Listed are 8 films that contain magnesium with their ionisation energy, electron affinity and minimum direct gap, all computed at the r2SCAN+D4 level in VASP 6.6.1. Before these calculations, each structure was relaxed with r2SCAN.

| crystal | crystal structure | film | ionisation energy (eV) | electron affinity (eV) | minimum direct gap (eV) |
|---|---|---|---|---|---|
| NaMgSb(101) | P4/nmm | 11.8 Å | 4.863 | 3.942 | 0.93 |
| MgS2(11-20) | R-3m | 7.9 Å | 5.413 | 3.844 | 1.70 |
| MgSb2O6(100) | P4_2/mnm | 9.4 Å | 8.591 | 6.263 | 2.33 |
| MgO(110) | rock salt | 14.9 Å | 4.831 | 2.108 | 2.72 |
| MgCdS2(11-20) | R3m | 8.1 Å | 6.538 | 3.635 | 2.90 |
| MgTe(11-20) | wurtzite | 6.9 Å | 6.045 | 2.761 | 3.33 |
| BaMgC2O6(11-20) | R-3m | 10.1 Å | 6.877 | 2.434 | 4.50 |
| MgH2(001) | rutile | 18.0 Å | 5.682 | 1.659 | 4.69 |

As a rule, the minimum direct gap is smaller where the electron affinity is larger. Against this, MgTe(11-20) has a larger electron affinity than MgO(110) (2.761 eV against 2.108 eV) but a larger minimum direct gap (3.33 eV against 2.72 eV). The electron affinity ranges from 1.659 eV for MgH2(001) to 6.263 eV for MgSb2O6(100).